Calculations with Quantum ESPRESSO at the r2SCAN level furnish the net spin moments per atom of the 12 crystals of space group P-3m1 collected in the following table. The geometries used here are those obtained from an earlier relaxation with PBEsol. The mean atomic mass is not a result of the calculations but follows directly from the chemical formula.

```
crystal   net moment per atom (μB)  mean atomic mass (u)
FeNi4Pd                      1.002                 66.17
NiCu                         0.284                 61.12
CrAgS2                       0.750                 56.00
TiAl2Co3                     0.174                 46.44
TiNbCrN3                     0.425                 39.13
Mn2CoO3                      2.044                 36.13
Mn2NiO3                      1.608                 36.09
BaMoP2O8                     0.167                 35.27
TiVCrN3                      0.586                 32.14
TiVN2                        0.375                 31.71
LiCrS2                       0.750                 30.76
Na2NiO2                      0.268                 27.33
```

No crystal in the table exceeds Mn2CoO3 in net spin moment per atom (2.044 μB), and none falls below BaMoP2O8 (0.167 μB). As far as these crystals are concerned, the net spin moment per atom and the mean atomic mass seem to vary independently.